**Tantalum vacancies: defect formation energy and density of states near the Fermi level**

The table below lists defect formation energy and density of states near the Fermi level for 17 tantalum vacancies, all calculated at the PBEsol level with GPAW 26.7.0.

```
crystal    crystal structure                                                               defect  defect formation energy (eV)  DOS within 0.4 eV of the Fermi level (states/eV per atom)
Ta2NbN3                  P-6                           Ta vacancy (6-fold site), cell of 35 atoms                           4.5                                                       0.20
TiTa3C4               P4/mmm                           Ta vacancy (site 2 of 2), cell of 31 atoms                           5.0                                                       0.28
HfTaSi2                 R-3m                                         Ta vacancy, cell of 27 atoms                           1.9                                                       0.51
HfTa2C3                P-3m1                                         Ta vacancy, cell of 23 atoms                           6.0                                                       0.25
Ti2TaAl5              P4/mmm                                         Ta vacancy, cell of 31 atoms                           1.6                                                       0.60
Ta2Nb3N5               P-6m2                                         Ta vacancy, cell of 39 atoms                           4.0                                                       0.23
Hf2TaNbC4               P2/m                                         Ta vacancy, cell of 31 atoms                           6.9                                                       0.25
TaTeF2                P4/mmm                                         Ta vacancy, cell of 31 atoms                          -0.8                                                       0.46
TaCo3             Cu3Au type                                         Ta vacancy, cell of 31 atoms                           3.6                                                       1.08
TaCo2                   R-3m  Ta vacancy, +1% biaxial strain in the (111) plane, cell of 23 atoms                           2.3                                                       1.41
TiTaAl6                 Cmmm                                         Ta vacancy, cell of 31 atoms                           2.2                                                       0.34
Ta2NbWC4                P3m1                           Ta vacancy (site 1 of 2), cell of 31 atoms                           5.4                                                       0.26
Ta2V                  I4/mmm                                         Ta vacancy, cell of 26 atoms                           3.3                                                       1.38
Ta2AsP                  Imm2                  Ta vacancy (next to 4 As and 2 P), cell of 35 atoms                           3.7                                                       0.36
Ta3SnS6             P6_3/mcm                           Ta vacancy (site 2 of 2), cell of 39 atoms                           5.3                                                       0.35
TaNbSe2S2                  –                                  Ta vacancy, sheet, cell of 35 atoms                           4.1                                                       0.45
Ta                       bcc                                         Ta vacancy, cell of 31 atoms                           3.0                                                       1.17
```

The highest density of states near the Fermi level in the table belongs to the Ta vacancy in TaCo2, at 1.41 states/eV per atom, and the lowest to the Ta vacancy in Ta2NbN3, at 0.20 states/eV per atom. In general, the defect formation energy is lower where the density of states near the Fermi level is higher, with some exceptions. The trend does not hold for the Ta vacancy in Ta2V and the Ta vacancy in TaTeF2. Although the Ta vacancy in Ta2V has the higher density of states near the Fermi level (1.38 states/eV per atom against 0.46 states/eV per atom), its defect formation energy is higher: 3.3 eV against -0.8 eV. Of the crystals listed, 5 contain niobium. Their mean density of states near the Fermi level is 0.28 states/eV per atom, while the remaining ones average 0.68 states/eV per atom.